**Table of density, minimum direct gap, formation energy and mean nearest-neighbour distance for crystals that contain lead**

Calculations with r2SCAN in VASP 6.6.1 give the density, minimum direct gap, formation energy and mean nearest-neighbour distance of the 13 crystals that contain lead shown in the table.

```
crystal             density (g/cm³)  minimum direct gap (eV)  formation energy (eV/atom)  mean nearest-neighbour distance (Å)
Zr2TiPb3O9 (Pm)               7.829                      3.2                       -2.69                                2.053
Zr2TiPb3O9 (Cmmm)             8.005                      3.0                       -2.67                                2.117
ZrTi2Pb3O9 (Cm)               7.882                      3.0                       -2.64                                2.017
Zr2SnPb3O9 (Cm)               8.180                      3.5                       -2.39                                2.116
NbInPb2O6 (P4/mmm)            8.590                      2.1                       -1.97                                2.157
HfPbBi2O6 (Pmm2)              8.655                      1.5                       -1.85                                2.131
WPb2TeO8 (I-4)                7.792                      3.0                       -1.63                                1.949
Na2PbO2 (C2/c)                4.946                      2.4                       -1.35                                2.195
Cd5PbS6 (Cm)                  4.949                      2.0                       -0.72                                2.561
Pb6SeS5 (P2/m)                7.568                      0.7                       -0.67                                2.991
SnPb4Se3S2 (R-3m)             7.430                      0.4                       -0.62                                3.011
CdPbSe2 (P3m1)                5.878                      1.9                       -0.58                                2.728
Pb3Te2S (I4/mmm)              7.793                      0.6                       -0.52                                3.077
```

As a rule, though not without exception, a crystal with a larger mean nearest-neighbour distance also has a higher formation energy. An exception: Zr2TiPb3O9 (Cmmm) has a larger mean nearest-neighbour distance than WPb2TeO8 (2.117 Å and 1.949 Å), but the formation energy of Zr2TiPb3O9 (Cmmm), -2.67 eV/atom, is lower than that of WPb2TeO8, -1.63 eV/atom.

The mean formation energy is -2.15 eV/atom over the 8 crystals that contain oxygen and -0.62 eV/atom over the rest. The formation energy is highest for Pb3Te2S and lowest for Zr2TiPb3O9 (Pm), at -0.52 eV/atom and -2.69 eV/atom respectively.

Calculations of this type do not establish that all of these crystals can be made, and some have never been more than a model.